# The mean nearest-neighbour distance and Fermi velocity of crystals of space group P6/mmm

For 12 crystals of space group P6/mmm we have calculated the mean nearest-neighbour distance and Fermi velocity with LAK, using VASP, and the results are collected in the following table. The mean atomic mass in the table is not a result of the calculations. It follows directly from the formula.

| crystal | mean nearest-neighbour distance (Å) | mean atomic mass (u) | mean Fermi velocity (×10⁵ m/s) |
|---|---|---|---|
| VB2 | 1.9225 | 24.2 | 5.08 |
| MoB2 | 1.9758 | 39.2 | 6.59 |
| MgB2 | 2.0077 | 15.3 | 8.82 |
| TaB2 | 2.0108 | 67.5 | 8.85 |
| NbB2 | 2.0271 | 38.2 | 8.34 |
| ScB2 | 2.0619 | 22.2 | 6.39 |
| YB2 | 2.1844 | 36.8 | 6.58 |
| HfBe2 | 2.3638 | 65.5 | 6.03 |
| YSi2 | 2.5893 | 48.4 | 7.59 |
| YGa2 | 2.6985 | 76.1 | 6.97 |
| NbAu2 | 2.7538 | 162.3 | 6.41 |
| SrGa2 | 2.8496 | 75.7 | 5.75 |

On the whole, the mean atomic mass is higher where the mean nearest-neighbour distance is larger. This is a tendency, not a strict law. The tendency does not hold for ScB2 and MoB2. Here the crystal with the larger mean nearest-neighbour distance, ScB2 (2.0619 Å against 1.9758 Å), has the lower mean atomic mass: 22.2 u against 39.2 u. The largest mean nearest-neighbour distance in the table belongs to SrGa2 (2.8496 Å), the smallest to VB2 (1.9225 Å).